**Calculated shear modulus, minimum optical phonon frequency and Poisson's ratio of crystals of space group P4_2/mnm**

The table lists the shear modulus, minimum optical phonon frequency and Poisson's ratio of 6 crystals of space group P4_2/mnm, calculated with SevenNet-l3i5 in SevenNet.

```
crystal  shear modulus (GPa)  min. optical phonon at Γ (cm⁻¹)  Poisson's ratio
CuBi2O6                   30                               46             0.38
Ta2CdO6                   70                               39             0.33
Ta2ZnO6                   76                               35             0.32
ZnBi2O6                   47                               57             0.32
Na3AgO3                   11                               59             0.37
LuCo4P2                   70                               89             0.34
```

At the extremes of shear modulus stand Ta2ZnO6 with 76 GPa and Na3AgO3 with 11 GPa. A higher Poisson's ratio mostly goes with a lower shear modulus. An exception is Ta2CdO6: its Poisson's ratio is higher than that of ZnBi2O6 (0.33 against 0.32), yet its shear modulus is higher (70 GPa against 47 GPa).